The table below lists the outward shift of the neighbours, maximum shift of a host atom and density of states near the Fermi level of 10 point defects in crystals that contain zirconium, which I calculated with PBEsol in VASP.

<table>
<tr><th>crystal</th><th>crystal structure</th><th>defect</th><th>mean outward shift of neighbours (Å)</th><th>max. shift of a host atom (Å)</th><th>DOS within 0.4 eV of the Fermi level (states/eV per atom)</th></tr>
<tr><td>ZrTaN2</td><td>P-6m2</td><td>Ta vacancy, cell of 35 atoms</td><td>0.12</td><td>0.135</td><td>0.352</td></tr>
<tr><td>MgZrHf2</td><td>Pmm2</td><td>Hf vacancy (site 3 of 4), cell of 23 atoms</td><td>−0.02</td><td>0.090</td><td>1.096</td></tr>
<tr><td>ZrHfC2</td><td>R-3m</td><td>Hf-on-Zr antisite, cell of 28 atoms</td><td>−0.01</td><td>0.014</td><td>0.141</td></tr>
<tr><td>ZrTi3P2Te4</td><td>–</td><td>Ti vacancy (site 2 of 3), sheet, cell of 19 atoms</td><td>0.06</td><td>0.404</td><td>0.525</td></tr>
<tr><td>ZrZnNi4</td><td>F-43m</td><td>Zn-on-Ni antisite, cell of 24 atoms</td><td>0.01</td><td>0.067</td><td>0.687</td></tr>
<tr><td>ZrHfCN</td><td>R-3m</td><td>C-on-N antisite (next to 6 Hf), cell of 32 atoms</td><td>−0.01</td><td>0.020</td><td>0.224</td></tr>
<tr><td>ZrHfTi2N4</td><td>Pmm2</td><td>Zr vacancy, cell of 31 atoms</td><td>0.06</td><td>0.073</td><td>0.309</td></tr>
<tr><td>ZrTiPTe2</td><td>–</td><td>Te-on-P antisite, sheet, cell of 35 atoms</td><td>0.25</td><td>0.349</td><td>0.393</td></tr>
<tr><td>ZrNbN2</td><td>P-6m2</td><td>Nb-on-Zr antisite, cell of 36 atoms</td><td>−0.03</td><td>0.034</td><td>0.361</td></tr>
<tr><td>ZrHf3N4</td><td>Cmmm</td><td>Hf-on-Zr antisite, +0.75% biaxial strain in the (001) plane, cell of 32 atoms</td><td>−0.04</td><td>0.037</td><td>0.298</td></tr>
</table>

The outward shift of the neighbours ranges from −0.04 Å for the Hf-on-Zr antisite in ZrHf3N4 up to 0.25 Å for the Te-on-P antisite in ZrTiPTe2. If I compare two crystals from the table, the one with the larger outward shift of the neighbours more often than not has the larger maximum shift of a host atom. I would point to the Hf-on-Zr antisite in ZrHfC2 and the Hf-on-Zr antisite in ZrHf3N4 as a case that goes against this. Although the Hf-on-Zr antisite in ZrHfC2 has the larger outward shift of the neighbours (−0.01 Å, compared with −0.04 Å), its maximum shift of a host atom (0.014 Å) is smaller than that of the Hf-on-Zr antisite in ZrHf3N4 (0.037 Å). If I average the outward shift of the neighbours over the 3 crystals that contain titanium, I get 0.12 Å. For the rest the mean is 0.00 Å.